### Crystals of space group F-43m: band gap, volume per atom and density

The table lists the band gap, volume per atom and density of 9 crystals of space group F-43m, calculated with HSE06 in VASP 6.6.1. No calculation is needed for the mean atomic mass, since the formula determines it.

<table>
<tr><th>crystal</th><th>band gap (eV)</th><th>volume per atom (Å³)</th><th>mean atomic mass (u)</th><th>density (g/cm³)</th></tr>
<tr><td>TiSiO4</td><td>5.9</td><td>20.3</td><td>23.3</td><td>1.907</td></tr>
<tr><td>Li6PBrO5</td><td>7.1</td><td>10.9</td><td>17.9</td><td>2.726</td></tr>
<tr><td>Li6PIO5</td><td>6.9</td><td>11.4</td><td>21.5</td><td>3.134</td></tr>
<tr><td>SiPbO4</td><td>3.1</td><td>23.8</td><td>49.9</td><td>3.483</td></tr>
<tr><td>Li2AlPd</td><td>0.0</td><td>14.0</td><td>36.8</td><td>4.374</td></tr>
<tr><td>Mn2AlCo</td><td>0.0</td><td>13.2</td><td>48.9</td><td>6.148</td></tr>
<tr><td>BaCaScTaO6</td><td>4.7</td><td>13.4</td><td>49.9</td><td>6.183</td></tr>
<tr><td>SiPb6O8</td><td>3.2</td><td>20.3</td><td>93.3</td><td>7.630</td></tr>
<tr><td>MgZrTlIr</td><td>1.0</td><td>18.1</td><td>128.0</td><td>11.729</td></tr>
</table>

The density is highest for MgZrTlIr, at 11.729 g/cm³, and lowest for TiSiO4, at 1.907 g/cm³. There is a tendency for the density to be higher when the mean atomic mass is higher. The tendency does not hold for SiPbO4 and Mn2AlCo. Although SiPbO4 has a higher mean atomic mass (49.9 u against 48.9 u), its density of 3.483 g/cm³ is lower than the 6.148 g/cm³ of Mn2AlCo. The lower density of SiPbO4 compared with Mn2AlCo comes from its larger volume per atom, 23.8 Å³ against 13.2 Å³. This outweighs the heavier atoms of SiPbO4. The mean density is 4.177 g/cm³ among the 6 crystals that contain oxygen and 7.417 g/cm³ among the rest.